I calculated the band gaps of 12 crystals that contain magnesium with HSE06@PBE in GPAW and list the results in the table below. All structures were relaxed with PBEsol prior to the calculations reported here. The mean atomic mass in the table is not a result of the calculations but follows directly from each formula. I stress that calculations of this kind cannot tell whether every crystal here can be synthesised. Some are known only on paper.

| crystal | band gap (eV) | mean atomic mass (u) |
|---|---|---|
| MgPb2SeS2 (P-3m1) | 0.7 | 96.97 |
| MgCdTeS (P3m1) | 1.4 | 74.09 |
| MgCd2HgTe4 (Pm) | 1.4 | 120.01 |
| NaMgAs (P4/nmm) | 1.7 | 40.74 |
| Mg3ZnSe3S (Amm2) | 2.2 | 50.91 |
| MgZnTe2 (P-4m2) | 2.4 | 86.22 |
| Mg2CdGe3O6 (Cm) | 2.4 | 39.58 |
| MgTaNbO6 (P-42_1m) | 4.4 | 43.79 |
| MgZrO3 (Cmcm) | 4.7 | 32.71 |
| MgO (P4_2/mnm) | 5.1 | 20.15 |
| MgZnSiGeO6 (R3) | 5.6 | 28.64 |
| K2MgZnF6 (Fm-3m) | 8.3 | 28.19 |

In general, the band gap is smaller where the mean atomic mass is higher, although the trend is not strict. Compare MgZnTe2 and NaMgAs. The mean atomic mass of MgZnTe2 is higher (86.22 u against 40.74 u), but its band gap is larger (2.4 eV against 1.7 eV), contrary to the tendency. The mean band gap is 1.4 eV for the 3 crystals that contain sulfur and 4.0 eV for those that do not.